We consider 10 crystals with the rock-salt structure. Their Fermi velocity, lattice parameter a and formation energy were computed in GPAW at the PBE+D3(BJ) level and are listed below.

```
crystal  mean Fermi velocity (×10⁵ m/s)  a (Å)  formation energy (eV/atom)
CuSe                                8.4  5.071                      -0.065
CuI                                 3.9  5.643                      -0.137
PtTe                               11.4  5.505                      -0.205
GaTe                               12.0  5.807                      -0.260
ZnSe                                5.0  5.280                      -0.426
InS                                 7.8  5.605                      -0.538
LaTe                                6.5  6.400                      -1.602
ScSe                                6.7  5.391                      -1.695
LaSe                                6.8  6.036                      -2.035
LaS                                 7.1  5.821                      -2.329
```

Knowing the formation energy of a crystal in this table does not tell us much about its Fermi velocity.